Band gaps for a set of crystals of space group Pc

For 7 crystals of space group Pc, the following table gives the band gaps as calculated with LDA in Quantum ESPRESSO. The crystal structures come from an earlier relaxation with r2SCAN. We take the mean atomic mass directly from the formula rather than from the calculations.

```
crystal       band gap (eV)  mean atomic mass (u)
ZrWO4                 0.000                  56.5
Zn2SiGeN4             2.751                  35.9
Zn2SiGeSb4            0.000                  89.8
Li2MgSnSe2S2          2.002                  47.4
Li2MgSnS4             2.387                  35.6
Li2MgSnSe4            1.746                  59.1
Pd2TeSeS2             0.251                  80.6
```

On the whole, the band gap falls as the mean atomic mass rises, with some exceptions. An exception is Pd2TeSeS2: its mean atomic mass of 80.6 u is higher than that of ZrWO4 (56.5 u), while its band gap of 0.251 eV is larger than that of ZrWO4 (0.000 eV). For the crystals that contain tin, 3 in number, the mean band gap is 2.045 eV, while the remaining crystals average 0.750 eV. The band gaps here come from LDA, which usually underestimates them relative to measurement. These results say nothing about whether each crystal can actually be synthesised. Some exist only as computed structures.